### Surface energy and mean nearest-neighbour distance: films with (010) faces that contain silicon

Here are 17 films with (010) faces that contain silicon. The surface energy and mean nearest-neighbour distance in each row come from PET-OMat-S calculations run in UPET.

| crystal | crystal structure | film | surface energy (J/m²) | mean nearest-neighbour distance (Å) |
|---|---|---|---|---|
| MgSiN2(010) | Pna2_1 | 6.5 Å | 1.933 | 1.78 |
| Ti2SiC(010) | Pmc2_1 | 9.4 Å | 1.942 | 2.18 |
| NiSi2P3(010) | Imm2 | 11.1 Å | 0.791 | 2.25 |
| Ni3PdSi4(010) | P2_1/m | 6.8 Å | 1.514 | 2.27 |
| CoPdSi2(010) | P2_1/m | 9.9 Å | 1.677 | 2.28 |
| CoNiSiGe(010) | Pmc2_1 | 11.6 Å | 1.885 | 2.29 |
| TiVCo2Si2(010) | P2_1/m | 7.3 Å | 2.643 | 2.29 |
| CoCuSi2(010) | Pmc2_1 | 17.0 Å | 1.457 | 2.31 |
| NiPtSi2(010) | Pmc2_1 | 17.4 Å | 1.835 | 2.33 |
| Ni2Pd3PtSi3(010) | Amm2 | 10.6 Å | 1.750 | 2.36 |
| HfNiSiGe(010) | P2_1/m | 7.3 Å | 1.499 | 2.38 |
| HfFeSi(010) | Pnma | 5.9 Å | 2.430 | 2.40 |
| PdPtSi2(010) | Pmc2_1 | 18.0 Å | 1.766 | 2.43 |
| TiMoSi2(010) | P-6m2 | 5.8 Å | 1.835 | 2.47 |
| TiNbSi4(010) | Amm2 | 7.0 Å | 1.873 | 2.49 |
| ZrTiSi4(010) | Pmmn | 3.6 Å | 1.526 | 2.49 |
| TiSiGe(010) | Fdd2 | 6.5 Å | 1.529 | 2.58 |

No clear link between the mean nearest-neighbour distance and the surface energy shows up in these rows. CoPdSi2(010) and TiVCo2Si2(010) have nearly the same mean nearest-neighbour distance, 2.28 Å and 2.29 Å, but clearly different surface energies: 1.677 J/m² against 2.643 J/m². The surface energy ranges from 0.791 J/m² for NiSi2P3(010) up to 2.643 J/m² for TiVCo2Si2(010).